### Crystals of space group Fmm2 that contain aluminium: band gap and mean nearest-neighbour distance

Listed here are 10 crystals of space group Fmm2 that contain aluminium with their band gap and mean nearest-neighbour distance. All values were calculated with PBE in GPAW.

\begin{tabular}{lrr}
\hline
crystal & band gap (eV) & mean nearest-neighbour distance (Å) \\
\hline
AlGaIn2Sb4 & 0.000 & 2.7338 \\
AlGaIn2As4 & 0.147 & 2.5321 \\
Al2Ga2SbAs3 & 0.573 & 2.5128 \\
Al2Ga2AsP3 & 1.469 & 2.4007 \\
TiTaAl9W & 0.000 & 2.6982 \\
TiTaNbAl9 & 0.000 & 2.7146 \\
Al3InCu2 & 0.000 & 2.5938 \\
Al2GaInSb2As2 & 0.208 & 2.5834 \\
Al2Ga2Sb3As & 0.307 & 2.5799 \\
TiTaAl9Mo & 0.000 & 2.6963 \\
\hline
\end{tabular}

Crystals with a larger mean nearest-neighbour distance mostly have a smaller band gap. For Al2GaInSb2As2 and AlGaIn2As4, the tendency is reversed. Although Al2GaInSb2As2 has the larger mean nearest-neighbour distance (2.5834 Å against 2.5321 Å), its band gap of 0.208 eV is larger than that of AlGaIn2As4, 0.147 eV. Among these crystals, the largest mean nearest-neighbour distance belongs to AlGaIn2Sb4, at 2.7338 Å, and the smallest to Al2Ga2AsP3, at 2.4007 Å. Measured band gaps are usually larger than those obtained with PBE. Calculations of this kind do not show whether all of these crystals can be made. Some of them exist only on paper.